Table of densities of states near the Fermi level for crystals that contain tellurium

For 11 crystals that contain tellurium, the densities of states near the Fermi level were calculated with revPBE in GPAW. The results are listed in the table below. Structural relaxation preceded the calculations and was done with PBE. Unlike the calculated properties, the mean atomic mass requires nothing beyond the formula.

```
crystal     structure  DOS within 0.2 eV of the Fermi level (states/eV per atom)  mean atomic mass (u)
TaNbTe5            Pm                                                      0.716                130.27
Co2TeC         Pmn2_1                                                      0.646                 64.37
Cu2MoSnTe6         R3                                                      0.564                110.74
TiMoSnTe6          Cm                                                      0.536                114.24
Hg4Te2SeS        Pmm2                                                      0.500                146.07
TiWSnTe6           Cm                                                      0.495                124.00
LuTiTeO6         P312                                                      0.494                 49.60
Zn2CrTe3         Imm2                                                      0.421                 94.26
TiReSnTe6          Cm                                                      0.418                124.27
Ga2Ge2Te5          Cm                                                      0.302                102.52
HfWTe8           P422                                                      0.301                138.31
```

Here the density of states near the Fermi level and the mean atomic mass do not vary together in any recognizable way. Hg4Te2SeS and LuTiTeO6 have nearly the same density of states near the Fermi level (0.500 states/eV per atom and 0.494 states/eV per atom) but clearly different mean atomic masses (146.07 u and 49.60 u). The density of states near the Fermi level is highest for TaNbTe5 (0.716 states/eV per atom) and lowest for HfWTe8 (0.301 states/eV per atom).